This table contains 8 crystals that contain arsenic. Their effective electron mass, effective hole mass and minimum direct gap were not taken from experiment but calculated with PBEsol in Elk 10.4.9. The crystal structures used here had been relaxed beforehand with r2SCAN. The mean atomic mass listed in the table follows from the formula of each crystal rather than from the computed results.

| crystal | mean atomic mass (u) | electron mass (mₑ) | hole mass (mₑ) | minimum direct gap (eV) |
|---|---|---|---|---|
| GaBSbAs (R3m) | 69 | 0.3 | 0.14 | 0.760 |
| Al2SbAs (R3m) | 63 | 0.1 | 0.19 | 0.406 |
| CaMg2AsP (P3m1) | 39 | 0.4 | 0.31 | 1.936 |
| SrMg2AsP (P3m1) | 48 | 0.4 | 0.31 | 1.755 |
| TiIrAs (half-Heusler) | 105 | 0.2 | 0.39 | 0.739 |
| TaRuAs (half-Heusler) | 119 | 0.2 | 0.63 | 0.879 |
| NbRuAs (half-Heusler) | 90 | 0.3 | 0.64 | 1.526 |
| K2NaAsCl6 (Fm-3m) | 39 | 0.5 | 2.22 | 3.219 |

In general, a larger minimum direct gap goes with a larger effective electron mass in this table, although the relation does not hold for every pair. One deviation is found for TaRuAs and GaBSbAs. The minimum direct gap is 0.879 eV for TaRuAs and 0.760 eV for GaBSbAs, while the effective electron mass is 0.2 mₑ and 0.3 mₑ, so the effective electron mass of TaRuAs is smaller despite its larger minimum direct gap. The effective electron mass ranges from 0.1 mₑ for Al2SbAs to 0.5 mₑ for K2NaAsCl6.